Table of Young's modulus and lattice parameter a, calculated with WC in SIESTA, covering 16 crystals with the zinc-blende structure.

| crystal | Young's modulus (GPa) | a (Å) |
|---|---|---|
| AlAs | 99.7 | 5.71 |
| GaAs | 104.2 | 5.71 |
| SiGe | 140.1 | 5.58 |
| CdTe | 35.9 | 6.50 |
| CdSe | 40.4 | 6.06 |
| BAs | 268.8 | 4.81 |
| GaP | 132.9 | 5.47 |
| GeSn | 76.2 | 6.16 |
| InBi | 37.2 | 6.75 |
| SiC | 438.7 | 4.38 |
| AlP | 115.7 | 5.50 |
| InN | 127.0 | 5.03 |
| HgSe | 30.7 | 6.20 |
| MgO | 110.2 | 4.61 |
| SnC | 204.3 | 5.08 |
| InSb | 53.3 | 6.55 |

Of all entries, SiC shows the highest Young's modulus (438.7 GPa) and HgSe the lowest (30.7 GPa). On the whole, crystals with a higher Young's modulus have a smaller lattice parameter a, though not without exception. SiGe goes against this: its Young's modulus is higher than that of MgO (140.1 GPa against 110.2 GPa), yet its lattice parameter a of 5.58 Å is larger than the 4.61 Å of MgO. InBi and HgSe likewise break the pattern. Although the Young's modulus of InBi is higher (37.2 GPa against 30.7 GPa), its lattice parameter a is larger (6.75 Å against 6.20 Å). Replacing one element by the next one down its group does not change the Young's modulus in one direction: BAs 268.8 GPa, AlAs 99.7 GPa, GaAs 104.2 GPa.